**Crystals that contain oxygen: elastic constant C12, density, elastic constant C44 and elastic constant C11**

Values of elastic constant C12, density, elastic constant C44 and elastic constant C11 are given for 7 crystals that contain oxygen. All were obtained from PET-OMat-S+D3(BJ) calculations performed with UPET.

\begin{tabular}{lrrrrr}
\hline
crystal & structure & C12 (GPa) & density (g/cm³) & C44 (GPa) & C11 (GPa) \\
\hline
TaNb2AsO10 & P-4 & -13.4 & 5.291 & 40.42 & 139.4 \\
CO2 & P4\_12\_12 & 29.9 & 3.175 & 196.92 & 353.2 \\
LaClO & P4/nmm & 52.2 & 5.479 & 30.31 & 129.5 \\
Bi2S2O & P4/nmm & 81.9 & 7.650 & 14.59 & 135.9 \\
CaTiO3 & cubic perovskite & 98.7 & 3.919 & 94.83 & 349.3 \\
Y2O3 & P-3m1 & 144.7 & 5.572 & 80.53 & 252.8 \\
In2O3 & P-3m1 & 154.6 & 7.295 & 56.00 & 248.1 \\
\hline
\end{tabular}

The highest and lowest values of the density are those of Bi2S2O (7.650 g/cm³) and CO2 (3.175 g/cm³). The density tends to fall as the elastic constant C44 rises across the table. Y2O3 departs from this tendency: its elastic constant C44 is higher than that of TaNb2AsO10 (80.53 GPa against 40.42 GPa), yet its density is higher (5.572 g/cm³ against 5.291 g/cm³).